This table presents the minimum direct gap and surface energy of 12 films with (100) faces. The values were computed with PBEsol using VASP.

```
crystal         crystal structure    film  minimum direct gap (eV)  surface energy (J/m²)
ZrSe2(100)                 P2_1/c  12.8 Å                    0.312                  0.502
Ca2PtO4(100)                 Pbam   5.7 Å                    0.507                  1.831
ZnCdHgTe3(100)               Imm2   6.7 Å                    1.148                  0.274
Ga3As2P(100)                 Imm2   4.0 Å                    1.739                  0.601
Li2GePbS4(100)              I-42m  13.0 Å                    2.087                  0.423
RbLiSe(100)                P4/nmm  20.5 Å                    2.224                  0.376
Cs2IF(100)                 P4/mbm   4.4 Å                    2.648                  0.133
PbBr2(100)                 rutile  10.6 Å                    2.667                  0.149
HfTiO4(100)                    C2   7.3 Å                    3.119                  1.043
MgZn3S4(100)               Pmn2_1   3.8 Å                    3.191                  0.427
YVO4(100)                I4_1/amd   7.1 Å                    3.260                  0.551
SiO2(100)                P4_32_12   5.0 Å                    5.744                  0.687
```

The extremes of the surface energy in this set are Ca2PtO4(100), at 1.831 J/m², and Cs2IF(100), at 0.133 J/m², the former being the highest and the latter the lowest. Within this set, the minimum direct gap does not follow the surface energy in any recognizable way.